The formation energy, volume per atom and net spin moment per atom given here for 9 crystals of space group P4/mbm are calculated values (PBE, VASP). Volumes calculated with PBE tend to exceed measured values slightly, so the densities are slightly underestimated.

```
crystal	formation energy (eV/atom)	volume per atom (Å³)	net moment per atom (μB)
Zr9Ni2P4	-1.01	17.87	0.000
Ti2FeRh5B2	-0.57	12.72	0.377
Ta3Fe5B2	-0.45	11.44	0.021
Ta3Co5B2	-0.39	11.46	0.005
Y2MgNi2	-0.38	20.20	0.000
Ta2GaNi2	-0.24	14.63	0.000
LaIn2CoNi8	-0.19	14.04	0.285
Mn2Co5RhB2	-0.11	10.68	1.244
Mg2CrIr5C2	0.09	13.11	0.000
```

- The net spin moment per atom tends to decrease as the volume per atom increases: crystals whose volume per atom is larger mostly have a smaller net spin moment per atom.
- Ti2FeRh5B2 and Ta3Fe5B2 do not follow this trend. Ti2FeRh5B2 has the larger volume per atom (12.72 Å³ against 11.44 Å³), but its net spin moment per atom is larger (0.377 μB against 0.021 μB).
- Of the crystals in the table, Y2MgNi2 has the largest volume per atom (20.20 Å³) and Mn2Co5RhB2 the smallest volume per atom (10.68 Å³).